### Point defects in crystals that contain nitrogen: distance to the site's neighbours and change in volume per atom

For 21 point defects in crystals that contain nitrogen I computed the distance to the site's neighbours and change in volume per atom with PET-OMat-S in UPET, and the results are collected in the table below.

| crystal | crystal structure | defect | mean distance to neighbours (Å) | change in volume (%) |
|---|---|---|---|---|
| ZrHfN2 | P-6m2 | 5.56% C | 2.284 | 0.4 |
| Si5GeN8 | I-4 | C-doped, cell of 28 atoms | 1.837 | 1.1 |
| SiGe3Sn2N8 | R-3m | Bi-doped, cell of 28 atoms | 2.157 | 2.0 |
| ScGaN2 | R-3m | Cd-doped, cell of 28 atoms | 2.340 | 1.3 |
| Al2PN | R3m | 12.5% Si | 1.832 | -1.0 |
| Hf4C3N | R-3m | B-doped, cell of 32 atoms | 2.337 | 0.7 |
| In4PN3 | P-43m | Te-doped, cell of 32 atoms | 2.722 | 2.5 |
| Ti2N | I4_1/amd | C-doped, cell of 30 atoms | 2.092 | 0.6 |
| Hf4AlN3 | P6_3/mmc | 5.56% C | 2.243 | 0.3 |
| Ta3Nb3C2N | P3 | 16.7% S | 2.357 | 2.9 |
| YSc7N8 | C2/m | 12.5% O | 2.340 | -0.3 |
| PtN2 | Pa-3 | Sn-doped, cell of 24 atoms | 2.174 | 2.3 |
| InN | wurtzite | W-doped, cell of 36 atoms | 1.924 | 1.6 |
| Hf2Ta3NbN6 | P-6m2 | W-doped, cell of 48 atoms | 2.185 | -0.4 |
| Sc3Al2N5 | R-3m | Ge-doped, cell of 40 atoms | 2.105 | 0.4 |
| TiCrN2 | R-3m | W-doped, cell of 28 atoms | 2.150 | 0.4 |
| Hf5SiN8 | F-43m | 10% Al | 2.148 | -2.0 |
| Ti2NbVN4 | Pmmm | 25% H | 2.166 | -2.2 |
| TaNb3C2N2 | Pmm2 | 12.5% O | 2.287 | 0.0 |
| Sc2AlIn3N6 | Pm | Ga-doped, cell of 24 atoms | 2.332 | -0.4 |
| ScAl3N4 | Pm-3m | 12.5% O | 2.171 | 0.7 |

Comparing the distance to the site's neighbours with the change in volume per atom row by row, no consistent pattern shows up. C-doped Si5GeN8 and Al2PN with 12.5% Si are close in distance to the site's neighbours (1.837 Å compared with 1.832 Å) while their change in volume per atom values, 1.1 % and -1.0 %, are well apart.